For 12 crystals that contain zinc, the volume per atom and density were calculated with PBE using GPAW, and the results are given below. The mean atomic mass is taken from the formula rather than from the calculations.

| crystal | volume per atom (Å³) | mean atomic mass (u) | density (g/cm³) |
|---|---|---|---|
| ZnPdIr2B2 (Cc) | 12.5 | 96 | 12.8 |
| Hf2MnZnO6 (R3) | 12.2 | 57 | 7.8 |
| ZnSiBi2 (P3m1) | 31.8 | 128 | 6.7 |
| ZnCdHg2Te4 (I-42m) | 34.5 | 136 | 6.6 |
| ZnAgSi (P-6m2) | 17.1 | 67 | 6.5 |
| Ba2ZnBi2 (Ibam) | 38.6 | 152 | 6.5 |
| ZnInH3 (cubic perovskite) | 11.5 | 37 | 5.3 |
| Zn2GeAsP (P4mm) | 20.7 | 62 | 5.0 |
| ZnAg2SnS4 (I-42m) | 23.5 | 66 | 4.7 |
| TiZnO3 (C2/m) | 11.7 | 32 | 4.6 |
| ZnGeAsP (R3m) | 22.3 | 61 | 4.5 |
| LiZn (Cmmm) | 14.7 | 36 | 4.1 |

Crystals with a larger volume per atom mostly have a higher mean atomic mass as well. The tendency does not hold for ZnGeAsP and ZnPdIr2B2. Although the volume per atom of ZnGeAsP, 22.3 Å³, is larger than that of ZnPdIr2B2, 12.5 Å³, its mean atomic mass of 61 u is lower than the 96 u of ZnPdIr2B2. The same holds for LiZn and Hf2MnZnO6: although the volume per atom of LiZn is larger, at 14.7 Å³ against 12.2 Å³ for Hf2MnZnO6, the mean atomic mass of LiZn is lower, at 36 u against 57 u. Of all entries, Ba2ZnBi2 has the largest volume per atom (38.6 Å³) and ZnInH3 the smallest (11.5 Å³). With PBE, calculated volumes usually exceed measured values slightly. The densities are correspondingly slightly low.